# Debye temperature, Young's modulus, Poisson's ratio and formation energy across a set of crystals of space group C2 that contain phosphorus

Here we look at 9 crystals of space group C2 that contain phosphorus. For each one, the Debye temperature, Young's modulus, Poisson's ratio and formation energy were computed with MACE-MPA-0, using MACE, and the results are collected in the table.

```json
[
  {"crystal": "Cd2Ge2Sb3P", "elastic Debye temperature (K)": 166, "Young's modulus (GPa)": 34.4, "Poisson's ratio": 0.3556, "formation energy (eV/atom)": 0.0048},
  {"crystal": "Mg2Ge2As3P", "elastic Debye temperature (K)": 269, "Young's modulus (GPa)": 55.8, "Poisson's ratio": 0.3431, "formation energy (eV/atom)": -0.2795},
  {"crystal": "MgCdSi2As2P2", "elastic Debye temperature (K)": 317, "Young's modulus (GPa)": 71.4, "Poisson's ratio": 0.3397, "formation energy (eV/atom)": -0.2722},
  {"crystal": "AlAgAs2P2", "elastic Debye temperature (K)": 227, "Young's modulus (GPa)": 42.2, "Poisson's ratio": 0.3240, "formation energy (eV/atom)": -0.0286},
  {"crystal": "Zn3SiGe2P6", "elastic Debye temperature (K)": 372, "Young's modulus (GPa)": 91.7, "Poisson's ratio": 0.2991, "formation energy (eV/atom)": -0.2353},
  {"crystal": "AlCuSb2P2", "elastic Debye temperature (K)": 240, "Young's modulus (GPa)": 53.1, "Poisson's ratio": 0.2879, "formation energy (eV/atom)": 0.0304},
  {"crystal": "TaNb3P4", "elastic Debye temperature (K)": 512, "Young's modulus (GPa)": 293.2, "Poisson's ratio": 0.2645, "formation energy (eV/atom)": -0.9493},
  {"crystal": "Ta3NbP4", "elastic Debye temperature (K)": 468, "Young's modulus (GPa)": 317.2, "Poisson's ratio": 0.2505, "formation energy (eV/atom)": -0.8975},
  {"crystal": "Al3AsP2O12", "elastic Debye temperature (K)": 448, "Young's modulus (GPa)": 63.2, "Poisson's ratio": 0.0650, "formation energy (eV/atom)": -2.6038}
]
```

In this table, formation energy and Debye temperature tend to pull against each other, with a higher formation energy in most cases pairing with a lower Debye temperature. The trend breaks for Zn3SiGe2P6 and Mg2Ge2As3P: Zn3SiGe2P6 has a higher formation energy (-0.2353 eV/atom, against -0.2795 eV/atom for Mg2Ge2As3P), but the Debye temperature of Zn3SiGe2P6 is higher, at 372 K against 269 K. For formation energy, the table runs from -2.6038 eV/atom for Al3AsP2O12 up to 0.0304 eV/atom for AlCuSb2P2.